You'll find 18 films with (110) faces listed below together with their work function, mean nearest-neighbour distance and surface energy, each calculated with PBE using GPAW.

| crystal | crystal structure | film | work function (eV) | mean nearest-neighbour distance (Å) | surface energy (J/m²) |
|---|---|---|---|---|---|
| CoNiMo2(110) | Pmmm | 6.5 Å | 4.9 | 2.57 | 2.498 |
| CoMoSi(110) | half-Heusler | 3.9 Å | 4.6 | 2.27 | 2.088 |
| TaAlCoRu(110) | P4mm | 8.8 Å | 4.6 | 2.54 | 1.902 |
| WMoN2(110) | I4mm | 8.0 Å | 3.7 | 2.02 | 1.750 |
| Al2Ru(110) | I4/mmm | 8.9 Å | 4.4 | 2.57 | 1.716 |
| TiAl(110) | P4/mmm | 6.0 Å | 4.0 | 2.80 | 1.690 |
| MoGe2(110) | I4/mmm | 9.4 Å | 4.3 | 2.61 | 1.646 |
| Hf2TaNbC4(110) | P4/mmm | 9.1 Å | 3.5 | 2.20 | 1.472 |
| ZnO(110) | rock salt | 9.2 Å | 5.2 | 2.06 | 1.381 |
| ScAuSn(110) | half-Heusler | 11.5 Å | 4.1 | 2.78 | 1.260 |
| ScAg(110) | CsCl type | 9.7 Å | 3.6 | 2.88 | 1.123 |
| LuPtBi(110) | half-Heusler | 7.1 Å | 3.8 | 2.83 | 1.011 |
| YPtBi(110) | half-Heusler | 7.2 Å | 3.7 | 2.84 | 1.006 |
| InP(110) | rock salt | 9.8 Å | 4.6 | 2.68 | 0.605 |
| Cs2Ni3Se4(110) | Fmmm | 5.4 Å | 2.9 | 2.57 | 0.554 |
| In(110) | fcc | 6.8 Å | 3.9 | 3.27 | 0.364 |
| KNaAu2(110) | P4/mmm | 8.0 Å | 3.2 | 3.12 | 0.215 |
| TaTe4(110) | P4/mcc | 18.8 Å | 4.0 | 2.87 | 0.181 |

The mean nearest-neighbour distance ranges from 2.02 Å for WMoN2(110) up to 3.27 Å for In(110). There is a general tendency for the surface energy to be lower where the mean nearest-neighbour distance is larger. CoNiMo2(110) goes against this: its mean nearest-neighbour distance is larger than that of ZnO(110) (2.57 Å against 2.06 Å), yet its surface energy is higher (2.498 J/m² against 1.381 J/m²). Although ScAg(110) and TaTe4(110) share nearly the same mean nearest-neighbour distance, 2.88 Å against 2.87 Å, the surface energy of ScAg(110) is 1.123 J/m² and that of TaTe4(110) is 0.181 J/m², a clear difference.